Calculated shear modulus, mean nearest-neighbour distance, formation energy and Debye temperature for crystals of three elements

We calculated shear modulus, mean nearest-neighbour distance, formation energy and Debye temperature for 12 crystals of three elements with PBEsol, using Quantum ESPRESSO 7.5. The table gives the results.

```
crystal,structure,shear modulus (GPa),mean nearest-neighbour distance (Å),formation energy (eV/atom),elastic Debye temperature (K)
HfSnS4,I-4,6.45,2.3985,-0.748,134.8
Zn2Cu3Pd,P-3m1,34.47,2.4651,-0.167,277.1
GaBN2,P3m1,136.21,1.6513,-0.580,823.5
Al4P3N,P-43m,54.90,2.1212,-0.636,591.9
RuWMo2,Heusler,97.94,2.6909,0.197,369.9
Cs2HgO2,I4/mmm,9.38,2.3149,-1.109,138.1
LiIO3,P6_3,27.13,1.8956,-1.084,337.8
W3PN2,R32,57.25,2.1837,-0.097,295.8
Li8Se3S,Pm-3m,28.38,2.5133,-1.280,418.2
MnCo2Si,Heusler,119.37,2.4078,-0.452,590.1
CaFe2As2,I4/mmm,66.91,2.4503,-0.569,427.3
In2BP3,Imm2,46.57,2.1728,-0.074,387.2
```

The Debye temperature is highest for GaBN2, at 823.5 K, and lowest for HfSnS4, at 134.8 K. Crystals with a higher Debye temperature mostly have a higher shear modulus.

Li8Se3S departs from this. Its Debye temperature is higher than that of W3PN2 (418.2 K against 295.8 K), yet its shear modulus is lower (28.38 GPa against 57.25 GPa). For Al4P3N and MnCo2Si, the Debye temperature is nearly equal (591.9 K, 590.1 K), whereas the shear modulus is clearly not (54.90 GPa, 119.37 GPa).